Crystals of three elements and their Fermi velocity and density of states near the Fermi level

The table lists the Fermi velocity and density of states near the Fermi level of 16 crystals of three elements, calculated with PBEsol in FLEUR MaX-R8.1. The crystal structures had been relaxed beforehand with a different method, LDA. Unlike the other columns, the mean atomic mass was not calculated but taken from the formula.

| crystal | structure | mean Fermi velocity (×10⁵ m/s) | DOS within 0.2 eV of the Fermi level (states/eV per atom) | mean atomic mass (u) |
|---|---|---|---|---|
| HfTiN2 | P4/mmm | 7.85 | 0.379 | 64 |
| CoNiP2 | P4/mmm | 3.98 | 0.623 | 45 |
| NbNiSi | half-Heusler | 3.24 | 0.895 | 60 |
| SiSnAs2 | P3m1 | 5.66 | 0.404 | 74 |
| TaNbC2 | P4/mmm | 8.75 | 0.331 | 74 |
| MnCrGa2 | Heusler | 3.45 | 0.645 | 62 |
| MnAl2Ni | P4/mmm | 4.53 | 0.439 | 42 |
| Fe2CoNi | P4/mmm | 2.40 | 1.409 | 57 |
| MnNi2Cu | Cmmm | 2.75 | 1.017 | 59 |
| TaVF | Cm | 3.75 | 0.512 | 84 |
| Al2CoNi | P4/mmm | 3.90 | 0.549 | 43 |
| TiCo2Bi | Heusler | 1.63 | 1.299 | 94 |
| TiCo2Sn | Heusler | 2.49 | 0.486 | 71 |
| TiNbSi2 | Pmmm | 4.64 | 0.583 | 49 |
| SiPbAs2 | P3m1 | 6.44 | 0.346 | 96 |
| Ni2CuRu | Cmmm | 2.42 | 1.372 | 71 |

A higher Fermi velocity generally goes with a lower density of states near the Fermi level, although not in every case. A departure from this pattern appears for CoNiP2 and TiCo2Sn. The Fermi velocity is higher for CoNiP2 (3.98 ×10⁵ m/s) than for TiCo2Sn (2.49 ×10⁵ m/s), yet the density of states near the Fermi level is higher for CoNiP2 (0.623 states/eV per atom) than for TiCo2Sn (0.486 states/eV per atom). Across the table, the density of states near the Fermi level spans from 0.331 states/eV per atom for TaNbC2 up to 1.409 states/eV per atom for Fe2CoNi.